We calculate the effective electron mass and band gap of 7 crystals of space group P2_1/c. We use mBJ and run the calculations in VASP 6.6.1. The table below shows the results. We take the structures as relaxed with PBEsol.

| crystal | electron mass (mₑ) | band gap (eV) |
|---|---|---|
| PbPS3 | 0.668 | 2.951 |
| K5SnAs3 | 0.392 | 1.809 |
| PbSe2O5 | 1.594 | 3.894 |
| HfO2 | 1.397 | 5.690 |
| PbPTe3 | 0.401 | 0.767 |
| Ni3P2O8 | 3.485 | 4.932 |
| Au2BiS3 | 1.349 | 0.835 |

As a rule, a larger band gap comes with a larger effective electron mass. The rule is a tendency, not a law. An exception is PbPS3 against Au2BiS3: PbPS3 has the larger band gap of the two (2.951 eV against 0.835 eV), yet its effective electron mass of 0.668 mₑ is smaller than that of Au2BiS3 (1.349 mₑ). The mean band gap is 4.839 eV for the 3 crystals that contain oxygen and 1.591 eV for all others.